The table lists 14 crystals that contain tantalum with their density, volume per atom, maximum zone-centre phonon frequency without LO shift and minimum optical phonon frequency. We calculated these values with r2SCAN, using the unnamed plane-wave code.

| crystal | density (g/cm³) | volume per atom (Å³) | max. phonon at Γ, no LO shift (cm⁻¹) | min. optical phonon at Γ (cm⁻¹) |
|---|---|---|---|---|
| TaW3 (Cmmm) | 18.617 | 16.3 | 211.62 | 96 |
| Ta3GaRu2 (P4/mmm) | 13.977 | 16.1 | 219.78 | 65 |
| TaMn2 (P6_3/mmc) | 12.547 | 12.8 | 304.61 | 72 |
| TaNbMo (P3m1) | 11.946 | 17.1 | 208.19 | 139 |
| TaPbS2 (P6_3/mmc) | 8.548 | 22.0 | 391.13 | 15 |
| Ba2TaBiO6 (I4/m) | 8.014 | 15.8 | 776.95 | -26 |
| ZrTaAl2 (P4/mmm) | 7.623 | 17.8 | 315.19 | 104 |
| Cs2TaNbO6 (P4/mmm) | 7.572 | 13.9 | 659.86 | -377 |
| ScTaO4 (P2/c) | 6.890 | 11.6 | 830.87 | 116 |
| KLiTa2O6 (R3) | 6.765 | 12.4 | 950.19 | 40 |
| SrLi2Ta2O7 (I4/mmm) | 6.745 | 11.8 | 789.26 | 73 |
| Ta2S5 (C2/c) | 5.668 | 21.9 | 462.27 | 48 |
| Ca2TaAlO6 (Fm-3m) | 5.657 | 11.3 | 925.97 | -197 |
| TiTaAl6 (P4/mmm) | 5.183 | 15.6 | 364.48 | 145 |

At 18.617 g/cm³, TaW3 shows the highest density of the set. TiTaAl6 shows the lowest, with 5.183 g/cm³. A higher density usually goes with a lower maximum zone-centre phonon frequency without LO shift in this set. ScTaO4 and TiTaAl6 run against this trend. ScTaO4 has the higher density (6.890 g/cm³ against 5.183 g/cm³). Yet its maximum zone-centre phonon frequency without LO shift is higher (830.87 cm⁻¹ against 364.48 cm⁻¹). For the 3 crystals that contain aluminium, the density averages 6.154 g/cm³. For the others, it averages 9.754 g/cm³.

In the table, imaginary phonon frequencies are listed as negative values. Their presence shows that the structure is unstable as given.